### Results for point defects in crystals that contain hafnium: defect formation energy and density of states near the Fermi level

Each of the 18 point defects in crystals that contain hafnium below was calculated with PBE in VASP, and the table gives the resulting defect formation energy and density of states near the Fermi level.

| crystal | crystal structure | defect | defect formation energy (eV) | DOS within 0.4 eV of the Fermi level (states/eV per atom) |
|---|---|---|---|---|
| Hf3TiC2N2 | P4mm | N vacancy (next to 2 Hf and 4 Ti), cell of 31 atoms | 2.6 | 0.25 |
| ZrHfC2 | R-3m | Zr-on-Hf antisite, cell of 28 atoms | 0.2 | 0.16 |
| ZrHf3N4 | Imm2 | C interstitial, cell of 41 atoms | 4.1 | 0.25 |
| Hf2Mo2C3 | R3m | B interstitial, cell of 29 atoms | 0.4 | 0.46 |
| Hf2Te3S3 | – | Te vacancy (next to 1 S), sheet, cell of 31 atoms | -0.1 | 0.18 |
| Hf2TiN3 | P-3m1 | N vacancy (site 1 of 4), cell of 47 atoms | 2.6 | 0.35 |
| HfNbCN | P3m1 | N vacancy, cell of 35 atoms | 2.3 | 0.24 |
| Zr2HfN3 | P-3m1 | N interstitial, cell of 25 atoms | 2.9 | 0.26 |
| HfPtBi | I4mm | Hf-on-Bi antisite, cell of 27 atoms | -0.4 | 0.55 |
| Hf5CN4 | R-3m | N vacancy (site 1 of 2), cell of 29 atoms | 3.2 | 0.28 |
| ZrHfAl4C5 | R3m | Al vacancy (site 3 of 4), cell of 32 atoms | 6.1 | 0.27 |
| ZrHfTiN3 | Imm2 | Hf vacancy, cell of 29 atoms | 2.5 | 0.29 |
| Hf2Ga | I4/mcm | Ga interstitial, cell of 25 atoms | 3.1 | 0.78 |
| HfNb3Al2C2 | P3m1 | Nb-on-Hf antisite, cell of 32 atoms | 0.3 | 0.37 |
| HfTa3WC5 | R3m | C vacancy (site 4 of 5), cell of 29 atoms | -0.6 | 0.31 |
| HfC | rock salt | C vacancy, cell of 31 atoms | -0.7 | 0.19 |
| Hf2CN | C2/m | Hf vacancy (site 1 of 3), cell of 23 atoms | 6.1 | 0.30 |
| ZrHfCrN3 | P3m1 | Cr vacancy, cell of 23 atoms | 0.4 | 0.28 |

The density of states near the Fermi level ranges from 0.16 states/eV per atom for the Zr-on-Hf antisite in ZrHfC2 up to 0.78 states/eV per atom for the Ga interstitial in Hf2Ga. The defect formation energies do not follow the densities of states near the Fermi level in any clear way in these data. The energies listed are for neutral defects, where atoms are exchanged with the pure elements.